## Mean nearest-neighbour distance and formation energy of crystals of space group P6/mmm that contain carbon

Using the unnamed code and PBEsol, the mean nearest-neighbour distance and formation energy were calculated for 10 crystals of space group P6/mmm that contain carbon, as listed in the table below.

```
crystal	mean nearest-neighbour distance (Å)	formation energy (eV/atom)
NiC6	1.548	0.322
HfC2	2.037	0.713
CuC6	1.556	0.418
ZnC6	1.741	0.186
TiC2	1.833	0.403
PdC6	1.574	0.320
ScZn3C2	2.299	0.657
YZn3C2	2.342	0.595
LaZn3C2	2.378	0.621
AgC6	1.689	0.323
```

The formation energy ranges from 0.186 eV/atom for ZnC6 up to 0.713 eV/atom for HfC2. In general, where the formation energy is higher, the mean nearest-neighbour distance is larger too, with some exceptions. It does not hold for CuC6 and ZnC6. Here the crystal with the higher formation energy, CuC6 (0.418 eV/atom against 0.186 eV/atom), is also the one whose mean nearest-neighbour distance is smaller (1.556 Å against 1.741 Å). Likewise, HfC2 does not follow the pattern relative to YZn3C2. Its formation energy is higher (0.713 eV/atom, compared with 0.595 eV/atom for YZn3C2), and yet its mean nearest-neighbour distance of 2.037 Å is smaller than the value of 2.342 Å for YZn3C2. In the series ScZn3C2 0.657 eV/atom, YZn3C2 0.595 eV/atom, LaZn3C2 0.621 eV/atom, only one element changes, moving down its group, but the formation energy follows no single direction.